**Crystals that contain manganese compared by net spin moment per atom and density of states near the Fermi level**

Here you will find 10 crystals that contain manganese, each with its net spin moment per atom and density of states near the Fermi level as calculated in FLEUR MaX-R8.1 at the LDA level. Before these calculations, all structures had been relaxed with PBEsol.

| crystal | structure | net moment per atom (μB) | DOS within 0.2 eV of the Fermi level (states/eV per atom) |
|---|---|---|---|
| MnO2 | P4_2/mnm | 0.0 | 0.4 |
| MnCoO3 | R-3 | 0.0 | 0.6 |
| Mn3Sn | I4/mmm | 0.2 | 0.7 |
| MnAlPb | P4/nmm | 0.7 | 0.7 |
| Mn2CuSn | Ama2 | 1.0 | 0.9 |
| MnFeCo3Ni3 | P4mm | 1.1 | 1.4 |
| Mn3Co3Sn2 | P-4m2 | 1.3 | 1.4 |
| MnFeCo3Pd3 | P2/m | 1.5 | 1.1 |
| MnFe3 | P4/mmm | 1.7 | 1.2 |
| MnNi | CsCl type | 2.1 | 1.0 |

The 3 crystals that contain iron have a mean density of states near the Fermi level of 1.2 states/eV per atom, the others one of 0.8 states/eV per atom. As a rule, the density of states near the Fermi level and the net spin moment per atom go up together here, though not in every case. MnFeCo3Ni3 does not fit this tendency. Its density of states near the Fermi level is higher than that of MnNi (1.4 states/eV per atom against 1.0 states/eV per atom), yet its net spin moment per atom is smaller (1.1 μB against 2.1 μB).